This table gives calculated volume per atom, formation energy and maximum atomic spin moment for 16 crystals of four elements. The calculations used PBE and were run in VASP. Values of the mean atomic mass come from the chemical formula alone and are not outputs of the calculations.

| crystal | volume per atom (Å³) | formation energy (eV/atom) | mean atomic mass (u) | max. spin moment of an atom (μB) |
|---|---|---|---|---|
| CoPtAsI (P3m1) | 19.55 | 0.088 | 113.96 | 0.4 |
| Sr3Mg2Ni8Sn (C2/m) | 18.93 | -0.077 | 64.27 | 0.0 |
| Hf9Mn3MoP (P6_3/mmc) | 18.58 | -0.267 | 135.58 | 1.1 |
| Y2ZrNi4Si6 (I4/mmm) | 16.18 | -0.668 | 51.72 | 0.0 |
| Zr2NiSiP (C2/m) | 15.71 | -1.071 | 60.04 | 0.0 |
| Zr3Mn6Mo4B (P6_3/mmc) | 15.63 | 0.168 | 71.28 | 2.6 |
| LaGa3Fe10C (Fmm2) | 13.38 | -0.167 | 61.24 | 2.5 |
| Sc2MnRh5C2 (P4/mbm) | 13.23 | -0.340 | 68.34 | 3.7 |
| Ga3Ni8Re4Ge (R-3m) | 12.75 | 0.150 | 93.51 | 0.0 |
| InCoNi21Si6 (F-43m) | 11.90 | -0.231 | 54.30 | 2.0 |
| Nb3NiRu2C3 (Pmma) | 11.69 | -0.052 | 63.95 | 0.0 |
| SrFe2SnO6 (P4/mmm) | 11.38 | -1.523 | 41.40 | 2.8 |
| Sc2VCo5B2 (P4/mbm) | 11.25 | -0.478 | 45.71 | 0.0 |
| TiMnCd2O6 (P4/mmm) | 11.24 | -1.665 | 42.36 | 2.6 |
| Sc2FeRuO6 (R3) | 11.22 | -2.231 | 34.28 | 3.6 |
| CoNiPd2O4 (C2/m) | 10.76 | -0.773 | 49.31 | 0.7 |

At 0.168 eV/atom, Zr3Mn6Mo4B has the highest formation energy in the table, and Sc2FeRuO6, at -2.231 eV/atom, has the lowest. There is a general tendency for the formation energy to be higher when the mean atomic mass is higher. The tendency does not hold for Hf9Mn3MoP and Nb3NiRu2C3: Hf9Mn3MoP has the higher mean atomic mass of the two, 135.58 u against 63.95 u, but its formation energy, -0.267 eV/atom, is lower than that of Nb3NiRu2C3, -0.052 eV/atom. Averaged over the 4 crystals that contain oxygen, the formation energy is -1.548 eV/atom. The remaining crystals give a mean of -0.245 eV/atom.